### Table of mean nearest-neighbour distance, elastic constant C11, transverse speed of sound and elastic constant C44 for crystals that contain aluminium

For 7 crystals that contain aluminium, the mean nearest-neighbour distance, elastic constant C11, transverse speed of sound and elastic constant C44 given here come from MACE-MPA-0 calculations run in MACE.

| crystal | mean nearest-neighbour distance (Å) | C11 (GPa) | transverse speed of sound (km/s) | C44 (GPa) |
|---|---|---|---|---|
| Al6Ni3Ag (P-3m1) | 2.485 | 215.0 | 3.7 | 64.4 |
| LiCr4AlS8 (F-43m) | 2.343 | 113.6 | 3.2 | 42.3 |
| Al2CuRu3 (P4/mmm) | 2.588 | 316.3 | 3.5 | 129.8 |
| Al4PN3 (P-43m) | 1.988 | 207.6 | 4.9 | 102.0 |
| Ba2TaAlO6 (Fm-3m) | 2.169 | 240.8 | 3.6 | 125.0 |
| SrTiAl2O6 (P4/mmm) | 1.978 | 326.1 | 4.7 | 89.6 |
| La2ScAlO6 (Fm-3m) | 2.080 | 327.4 | 3.9 | 79.3 |

Where the mean nearest-neighbour distance is larger, the transverse speed of sound is mostly lower. Compare Al6Ni3Ag with LiCr4AlS8: the mean nearest-neighbour distance is 2.485 Å against 2.343 Å, while the transverse speed of sound is 3.7 km/s against 3.2 km/s, so the transverse speed of sound of Al6Ni3Ag is higher despite its larger mean nearest-neighbour distance. The transverse speeds of sound span 3.2 km/s (LiCr4AlS8) to 4.9 km/s (Al4PN3). The calculations cover crystals that may never have been made. They do not show which of them can be prepared.